### Crystals of space group R-3m and their density, mean nearest-neighbour distance and maximum atomic spin moment

This table presents the density, mean nearest-neighbour distance and maximum atomic spin moment of 10 crystals of space group R-3m. The values were computed with r2SCAN using VASP 6.6.1.

```
crystal      density (g/cm³)  mean nearest-neighbour distance (Å)  max. spin moment of an atom (μB)
K3NaCrCl6              2.123                               2.7025                              3.77
Co2Ni2Pd               9.709                               2.4761                              2.01
CaNi4O8                4.318                               1.9235                              1.65
MnCo3                  8.336                               2.4559                              3.44
Cs4CdNi3F12            5.228                               2.2352                              1.75
FePd                   9.784                               2.6674                              3.16
KCrS2                  3.157                               2.6172                              3.10
FeNi                   8.499                               2.5095                              2.84
TaVO4                  8.355                               2.0659                              1.93
FePt                  14.897                               2.6804                              3.14
```

A larger mean nearest-neighbour distance is usually accompanied by a larger maximum atomic spin moment in this table. An exception is KCrS2 compared with MnCo3. Its mean nearest-neighbour distance is larger: 2.6172 Å versus 2.4559 Å. Its maximum atomic spin moment is smaller: 3.10 μB versus 3.44 μB.

Although the mean nearest-neighbour distance of Co2Ni2Pd (2.4761 Å) is close to that of MnCo3 (2.4559 Å), the two differ markedly in maximum atomic spin moment, with 2.01 μB and 3.44 μB. Averaged over the 4 crystals that contain nickel, the maximum atomic spin moment is 2.06 μB. For the remaining crystals the average is 3.09 μB.